This table covers 8 crystals that contain indium. Its columns give the density and volume per atom. The numbers come from PET-MAD-S 1.6 calculations run in UPET. The column with the mean atomic mass needs no calculation. You can get it from the formula alone.

```
crystal      structure  density (g/cm³)  volume per atom (Å³)  mean atomic mass (u)
InSb              Pmna            7.043                  27.9                   118
GaIn3Te3Se          P1            6.515                  27.9                   109
GaInCu2Te4         I-4            5.918                  28.8                   103
La2InNi2        P4/mbm            7.396                  22.9                   102
In5Sb2P3            Cm            5.202                  29.1                    91
Al2In2SbAs5        R3m            4.771                  27.1                    78
K2AlIn           F-43m            3.070                  29.8                    55
AlIn3N4          Pm-3m            7.612                  11.7                    53
```

Which crystal has the highest density? The answer is AlIn3N4, with 7.612 g/cm³. The lowest density is found for K2AlIn, with 3.070 g/cm³. There is a tendency in the table. Crystals with a larger volume per atom generally show a lower density. It holds for most crystals, but not necessarily for all.

Take GaInCu2Te4 and Al2In2SbAs5 as a counterexample. Their volume per atom values are 28.8 Å³ and 27.1 Å³. Their density values are 5.918 g/cm³ and 4.771 g/cm³. So GaInCu2Te4 has the larger volume per atom, but its density is higher. The crystal GaInCu2Te4 has the larger volume per atom. Even so, it is the denser of the two. The reason is its heavier atoms. Their mean mass is 103 u, against 78 u for Al2In2SbAs5. Density is mean atomic mass divided by volume per atom, so the heavier atoms decide it.